For 6 films that contain nitrogen, the density of states near the Fermi level and work function were calculated with vdW-DF-cx in SIESTA and are given below. The crystal structures had been relaxed beforehand with PBE.

\begin{tabular}{lrrrr}
\hline
crystal & crystal structure & film & DOS within 0.2 eV of the Fermi level (states/eV per atom) & work function (eV) \\
\hline
CoN(110) & zinc blende & 9.0 Å & 0.61 & 5.061 \\
MoN(11-20) & P6\_3/mmc & 5.7 Å & 0.59 & 4.131 \\
TiMoN2(10-10) & P-3m1 & 9.9 Å & 0.44 & 4.086 \\
NbN(11-20) & NiAs type & 9.0 Å & 0.42 & 3.711 \\
Hf5CN4(110) & I4/m & 15.3 Å & 0.30 & 2.308 \\
Zr2HfCN2(001) & Immm & 19.6 Å & 0.28 & 2.143 \\
\hline
\end{tabular}

Sorting by work function gives the same order as sorting by density of states near the Fermi level, for every crystal in the table. The work function ranges from 2.143 eV for Zr2HfCN2(001) to 5.061 eV for CoN(110).